The following table reports calculated layer spacing and minimum direct gap for 10 sheets that contain iodine. The calculations were made with r2SCAN+rVV10, and VASP was used throughout.

<table>
<tr><th>crystal</th><th>form</th><th>layer spacing (Å)</th><th>minimum direct gap (eV)</th></tr>
<tr><td>BiTeI</td><td>3 layers</td><td>7.059</td><td>1.2</td></tr>
<tr><td>Mg3ICl5</td><td>2 layers</td><td>6.363</td><td>5.6</td></tr>
<tr><td>ZrIN</td><td>2 layers</td><td>10.563</td><td>2.2</td></tr>
<tr><td>CdI2</td><td>4 layers</td><td>6.887</td><td>2.9</td></tr>
<tr><td>PbIF</td><td>2 layers</td><td>9.108</td><td>2.5</td></tr>
<tr><td>TlI</td><td>2 layers</td><td>6.438</td><td>2.7</td></tr>
<tr><td>GeI2</td><td>3 layers</td><td>6.910</td><td>2.4</td></tr>
<tr><td>PbIBr</td><td>2 layers</td><td>6.730</td><td>3.0</td></tr>
<tr><td>ZrI2</td><td>2 layers</td><td>7.548</td><td>0.5</td></tr>
<tr><td>PbI2</td><td>2 layers</td><td>7.126</td><td>2.9</td></tr>
</table>

Crystals with a larger minimum direct gap tend, on the whole, to have a smaller layer spacing. The tendency does not hold for PbIF and BiTeI. With a minimum direct gap of 2.5 eV, PbIF lies above BiTeI at 1.2 eV, yet the layer spacing of PbIF is larger, with 9.108 Å against 7.059 Å.

An additional case of this kind is given by ZrIN and ZrI2, for which the larger minimum direct gap belongs to ZrIN (2.2 eV, compared with 0.5 eV for ZrI2), whereas the layer spacing of ZrIN is larger (10.563 Å, compared with 7.548 Å). The largest minimum direct gap in the table belongs to Mg3ICl5 (5.6 eV). The smallest is that of ZrI2 (0.5 eV).